Calculations with PBEsol in Quantum ESPRESSO 7.5 supplied the densities of states near the Fermi level shown here for 12 crystals of space group Pmm2. The mean atomic mass needs no calculation beyond the formula itself.

\begin{tabular}{lrr}
\hline
crystal & mean atomic mass (u) & DOS within 0.2 eV of the Fermi level (states/eV per atom) \\
\hline
TaNbC2 & 74 & 0.81 \\
MgInB2C2 & 31 & 0.18 \\
TaNb3As2N2 & 80 & 0.20 \\
CrMoN2 & 44 & 0.62 \\
NbCr2MoN4 & 44 & 0.49 \\
FeCoNi & 58 & 0.76 \\
Cu3Ag3Sn2 & 94 & 0.27 \\
TaNb3CN3 & 64 & 0.37 \\
AlB3Sb2N2 & 41 & 0.20 \\
HfTi3C2N2 & 47 & 0.27 \\
Al3BAs2N2 & 34 & 0.20 \\
GaIn3SbN3 & 72 & 0.14 \\
\hline
\end{tabular}

Among all entries, TaNbC2 shows the highest density of states near the Fermi level (0.81 states/eV per atom) and GaIn3SbN3 the lowest (0.14 states/eV per atom). No clear relation between mean atomic mass and density of states near the Fermi level appears in this table. Crystals that contain boron, 3 in all, reach a mean density of states near the Fermi level of 0.19 states/eV per atom. The remaining ones come to 0.44 states/eV per atom.